The following table holds calculated minimum direct gap and electron affinity for 7 films with (100) faces. The calculations used rVV10 and were run in VASP 6.6.1. The crystal structures had been relaxed beforehand with r2SCAN.

| crystal | crystal structure | film | minimum direct gap (eV) | electron affinity (eV) |
|---|---|---|---|---|
| Ba2SnPbO6(100) | I4/m | 11.8 Å | 0.330 | 5.81 |
| YSc4N5(100) | C2/m | 18.6 Å | 0.373 | 3.73 |
| AlGa2Sb3(100) | Imm2 | 4.3 Å | 1.289 | 3.97 |
| Ag3PSe4(100) | Pmn2_1 | 7.8 Å | 1.371 | 4.24 |
| Zn3TeSeS(100) | Imm2 | 8.1 Å | 1.378 | 3.97 |
| Si3Sn(100) | Pmn2_1 | 6.0 Å, H-capped | 1.451 | 3.47 |
| SrBrF(100) | P4/nmm | 6.3 Å | 3.418 | 2.05 |

In most cases, where the electron affinity is larger, the minimum direct gap is smaller. Ag3PSe4(100) and YSc4N5(100) depart from this pattern. The electron affinity is larger for Ag3PSe4(100) (4.24 eV) than for YSc4N5(100) (3.73 eV), yet the minimum direct gap of Ag3PSe4(100), at 1.371 eV, is larger than the 0.373 eV found for YSc4N5(100).